Maximum gap near the Fermi level and maximum atomic spin moment across point defects in crystals that contain calcium

The table lists the maximum gap near the Fermi level and maximum atomic spin moment of 12 point defects in crystals that contain calcium, calculated with r2SCAN in GPAW.

```json
[
  {"crystal": "CsCaH3", "crystal structure": "cubic perovskite", "defect": "Ca vacancy, cell of 39 atoms", "max. gap near the Fermi level (eV)": 3.17, "max. spin moment of an atom (μB)": 0.088},
  {"crystal": "CaH2CClO3", "crystal structure": "C2/m", "defect": "La-doped, cell of 32 atoms", "max. gap near the Fermi level (eV)": 3.32, "max. spin moment of an atom (μB)": 0.102},
  {"crystal": "CaZnF4", "crystal structure": "I4_1/a", "defect": "Cu interstitial, cell of 25 atoms", "max. gap near the Fermi level (eV)": 1.41, "max. spin moment of an atom (μB)": 0.169},
  {"crystal": "Ca2AsI", "crystal structure": "P3m1", "defect": "25% Sn", "max. gap near the Fermi level (eV)": 0.93, "max. spin moment of an atom (μB)": 0.197},
  {"crystal": "CaTe2", "crystal structure": "Pa-3", "defect": "As-doped, cell of 24 atoms", "max. gap near the Fermi level (eV)": 1.42, "max. spin moment of an atom (μB)": 0.228},
  {"crystal": "SrCaO2", "crystal structure": "R-3m", "defect": "As-doped, cell of 28 atoms", "max. gap near the Fermi level (eV)": 1.86, "max. spin moment of an atom (μB)": 0.287},
  {"crystal": "CaH2", "crystal structure": "Pnma", "defect": "Cu-doped, cell of 24 atoms", "max. gap near the Fermi level (eV)": 1.25, "max. spin moment of an atom (μB)": 0.349},
  {"crystal": "Ba2CaWO6", "crystal structure": "I4/m", "defect": "Ba vacancy, cell of 29 atoms", "max. gap near the Fermi level (eV)": 2.83, "max. spin moment of an atom (μB)": 0.378},
  {"crystal": "Ca2PbO4", "crystal structure": "Pbam", "defect": "Pb vacancy, cell of 27 atoms", "max. gap near the Fermi level (eV)": 1.06, "max. spin moment of an atom (μB)": 0.498},
  {"crystal": "CaB2S4", "crystal structure": "Cccm", "defect": "Sc-doped, cell of 42 atoms", "max. gap near the Fermi level (eV)": 2.00, "max. spin moment of an atom (μB)": 0.561},
  {"crystal": "CaMgF4", "crystal structure": "P4/mmm", "defect": "Sc-doped, cell of 24 atoms", "max. gap near the Fermi level (eV)": 7.03, "max. spin moment of an atom (μB)": 0.679},
  {"crystal": "SrCaOsH6", "crystal structure": "F-43m", "defect": "Re-doped, cell of 36 atoms", "max. gap near the Fermi level (eV)": 2.06, "max. spin moment of an atom (μB)": 0.768}
]
```

Re-doped SrCaOsH6 tops the table in maximum atomic spin moment with 0.768 μB. The Ca vacancy in CsCaH3 sits at the bottom with 0.088 μB. We see no clear trend linking the maximum atomic spin moment to the maximum gap near the Fermi level in these data.